**Computed outward shift of the neighbours and maximum shift of a host atom across point defects in crystals that contain indium**

The table below lists the outward shift of the neighbours and maximum shift of a host atom of 9 point defects in crystals that contain indium, all calculated with MACE-MPA-0 in MACE.

| crystal | crystal structure | defect | mean outward shift of neighbours (Å) | max. shift of a host atom (Å) |
|---|---|---|---|---|
| GaInAsP | P3m1 | As-on-In antisite, cell of 36 atoms | -0.05 | 0.055 |
| InAs | zinc blende | In-on-As antisite, cell of 32 atoms | 0.08 | 0.084 |
| InBAsP | P3m1 | As-on-P antisite, cell of 36 atoms | 0.04 | 0.103 |
| Sc2InN3 | I4/mmm | Sc vacancy, cell of 29 atoms | 0.16 | 0.180 |
| ScInN2 | R-3m | Sc vacancy, cell of 27 atoms | 0.18 | 0.182 |
| InAlSb2 | P3m1 | Al-on-Sb antisite (site 6 of 6), cell of 36 atoms | -0.10 | 0.202 |
| AlGaIn2O6 | R3 | Al-on-In antisite (site 2 of 2), cell of 40 atoms | -0.17 | 0.233 |
| In3AsP2 | I-4m2 | P vacancy, cell of 29 atoms | -0.40 | 0.532 |
| AlInAsP | R3m | As vacancy, cell of 27 atoms | -0.29 | 0.553 |

Crystals with a larger outward shift of the neighbours tend to have a smaller maximum shift of a host atom, though the trend is not strict. This does not hold for the Sc vacancy in ScInN2 and the As-on-In antisite in GaInAsP: the outward shift of the neighbours of the Sc vacancy in ScInN2 is larger (0.18 Å compared with -0.05 Å), but its maximum shift of a host atom is larger, 0.182 Å against 0.055 Å.